The table that follows gives calculated values of density, Poisson's ratio, elastic constant C44 and bulk modulus for 11 crystals of two elements. All calculations were run in UPET with PET-MAD-S 1.6.

| crystal | density (g/cm³) | Poisson's ratio | C44 (GPa) | bulk modulus (GPa) |
|---|---|---|---|---|
| KI (CsCl type) | 3.5 | 0.271 | 4.5 | 15 |
| LiCl (rock salt) | 2.1 | 0.232 | 25.3 | 35 |
| MgSe (zinc blende) | 3.2 | 0.336 | 25.3 | 47 |
| TiS2 (Fd-3m) | 3.2 | 0.237 | 40.3 | 52 |
| YSn3 (Cu3Au type) | 7.1 | 0.416 | 20.6 | 56 |
| ZrCd3 (Cu3Au type) | 8.4 | 0.364 | 48.0 | 72 |
| CuSe (zinc blende) | 5.9 | 0.402 | 21.8 | 81 |
| LaO (rock salt) | 7.5 | 0.266 | 49.1 | 113 |
| Nb7Mo (I4/mmm) | 8.7 | 0.417 | 13.2 | 115 |
| InRh (CsCl type) | 11.0 | 0.342 | 77.0 | 141 |
| PdSi (P2_13) | 7.9 | 0.432 | 23.9 | 148 |

Broadly speaking, bulk modulus and density move together: the crystals whose bulk modulus is higher mostly show a higher density. A comparison of LaO with ZrCd3 runs the other way. With 113 GPa against 72 GPa, the bulk modulus of LaO is higher, while its density, 7.5 g/cm³ against 8.4 g/cm³, is lower. At the upper end of the density values stands InRh with 11.0 g/cm³. The lower end is held by LiCl, with 2.1 g/cm³.